# Point defects in crystals that contain oxygen, with calculated maximum atomic spin moment and maximum gap near the Fermi level

Listed below are 10 point defects in crystals that contain oxygen together with their maximum atomic spin moment and maximum gap near the Fermi level. The values come from PBEsol+U calculations performed in SIESTA. The crystal structures used here had previously been relaxed with PBE.

```
crystal    crystal structure                                                               defect  max. spin moment of an atom (μB)  max. gap near the Fermi level (eV)
Ba2MnO3                 C2/c                                         Mn vacancy, cell of 23 atoms                              4.38                               0.603
GaFeSb2O6                 R3                                           Sn-doped, cell of 30 atoms                              4.16                               0.446
NiO                     R-3m                                         Ni vacancy, cell of 27 atoms                              1.66                               2.538
Sr3Ti2O7              I4/mmm                                         Ti vacancy, cell of 23 atoms                              0.73                               1.843
Sr2TiO4                 Fmmm  Ti vacancy, −2% biaxial strain in the (110) plane, cell of 34 atoms                              0.65                               2.825
BaSrTi2O6               P4mm                                            P-doped, cell of 40 atoms                              0.62                               1.204
SrTiO3      cubic perovskite                                            N-doped, cell of 40 atoms                              0.52                               1.586
HfTiO4                  Pmma                                         Hf vacancy, cell of 23 atoms                              0.47                               2.791
SrWO4               I4_1/amd                                                                25% V                              0.26                               3.847
ZrTiO4                Pmn2_1                                           Al-doped, cell of 24 atoms                              0.20                               3.238
```

The maximum atomic spin moment is largest for the Mn vacancy in Ba2MnO3 and smallest for Al-doped ZrTiO4, with values of 4.38 μB and 0.20 μB respectively. Taken as a whole, the entries with a larger maximum atomic spin moment show a smaller maximum gap near the Fermi level in most cases. A case that does not fit is the comparison of the Ni vacancy in NiO (maximum atomic spin moment 1.66 μB, maximum gap near the Fermi level 2.538 eV) with P-doped BaSrTi2O6 (maximum atomic spin moment 0.62 μB, maximum gap near the Fermi level 1.204 eV), where the larger maximum atomic spin moment is accompanied by a larger maximum gap near the Fermi level. A second departure is seen for the Ti vacancy in Sr2TiO4 relative to N-doped SrTiO3: the maximum atomic spin moment of the Ti vacancy in Sr2TiO4 is larger, 0.65 μB versus 0.52 μB, whereas its maximum gap near the Fermi level is larger, 2.825 eV versus 1.586 eV. The 6 crystals that contain titanium have a mean maximum atomic spin moment of 0.53 μB, compared with 2.62 μB for the others.